Computed elastic constant C12 and shear modulus for crystals of space group R3m

All values in the table were calculated with PBEsol using the unnamed code. They cover the elastic constant C12 and shear modulus of 8 crystals of space group R3m.

```
crystal,C12 (GPa),shear modulus (GPa)
TaVWC2,149.73,156.26
ZrVC,110.20,60.35
AlIn4N5,101.66,57.76
AlGaPN,65.91,59.16
AlGa4P5,51.53,51.42
CaMgSi2Ge2,46.40,36.50
Li4Ag2PbBi,31.04,19.44
Tl3BiSe3,13.60,8.50
```

TaVWC2 marks the upper end of the shear modulus range with 156.26 GPa, and Tl3BiSe3 the lower end with 8.50 GPa. Crystals with a higher elastic constant C12 tend to have a higher shear modulus as well. AlIn4N5 and AlGaPN do not follow this: AlIn4N5 has the higher elastic constant C12 (101.66 GPa against 65.91 GPa), but its shear modulus is lower (57.76 GPa against 59.16 GPa).